# Computed minimum direct gap, electron affinity and surface energy of selected films with (11-20) faces

For 18 films with (11-20) faces, the minimum direct gap, electron affinity and surface energy given below were obtained from LDA calculations performed in SIESTA 5.4.2.

```
crystal,crystal structure,film,minimum direct gap (eV),electron affinity (eV),surface energy (J/m²)
GaAlN2(11-20),P3m1,9.4 Å,2.50,3.50,2.457
ZnSiN2(11-20),P3m1,9.1 Å,1.25,4.02,1.571
ZnSnN2(11-20),R3m,3.4 Å,1.16,4.60,1.424
AlP(11-20),wurtzite,7.7 Å,1.82,4.00,1.045
Ga3As2P(11-20),P3m1,5.9 Å,0.55,5.01,0.912
Ba2PCl(11-20),R-3m,11.4 Å,0.81,1.89,0.791
CaZn2Sb2(11-20),P-3m1,6.6 Å,0.87,3.56,0.736
AlGaPN(11-20),P3m1,6.9 Å,1.64,3.65,0.701
NaAlSeS(11-20),R3m,12.6 Å,1.92,3.01,0.661
AlGaAsN(11-20),P3m1,5.3 Å,1.17,4.28,0.612
Zn2SeS(11-20),P3m1,5.8 Å,2.76,3.56,0.606
GeSn2C(11-20),P3m1,7.9 Å,0.61,4.29,0.602
InAs(11-20),wurtzite,8.6 Å,1.17,4.06,0.594
ZnSnSb2(11-20),R3m,4.4 Å,0.79,4.39,0.541
NaBiF4(11-20),R-3m,8.0 Å,3.99,2.53,0.516
InSb(11-20),wurtzite,6.9 Å,1.07,4.34,0.507
CdHgSeS(11-20),R3m,4.2 Å,1.75,4.11,0.388
MgCdTe2(11-20),P3m1,11.4 Å,2.03,3.71,0.381
```

GaAlN2(11-20) has the highest surface energy in the table (2.457 J/m²), and MgCdTe2(11-20) the lowest surface energy (0.381 J/m²). Sorting the crystals by surface energy does not produce any clear ordering in minimum direct gap.

Although the surface energy of AlGaAsN(11-20) (0.612 J/m²) is close to that of Zn2SeS(11-20) (0.606 J/m²), the minimum direct gap is 1.17 eV for AlGaAsN(11-20) and 2.76 eV for Zn2SeS(11-20). Separating the 5 crystals that contain nitrogen from the others gives mean surface energy values of 1.353 J/m² and 0.637 J/m², respectively.